The table lists the degree of spin polarisation near the Fermi level and volume per atom of 6 crystals of space group P4/mmm that contain nickel. All values were calculated with r2SCAN in GPAW.

\begin{tabular}{lrr}
\hline
crystal & degree of spin polarisation (\%) & volume per atom (Å³) \\
\hline
Mn2Ni5Pt & 21 & 11.94 \\
NbCo2Ni & 77 & 11.92 \\
Fe3Co2Ni & 65 & 11.51 \\
CaNiO2 & 56 & 11.35 \\
Fe4Co5Ni & 47 & 11.34 \\
FeNi & 56 & 11.24 \\
\hline
\end{tabular}

The volume per atom ranges from 11.24 Å³ for FeNi to 11.94 Å³ for Mn2Ni5Pt. A crystal's volume per atom gives no clear hint of its degree of spin polarisation near the Fermi level in this set. Taken together, the 3 crystals that contain iron average 11.36 Å³ in volume per atom. The remaining crystals average 11.74 Å³.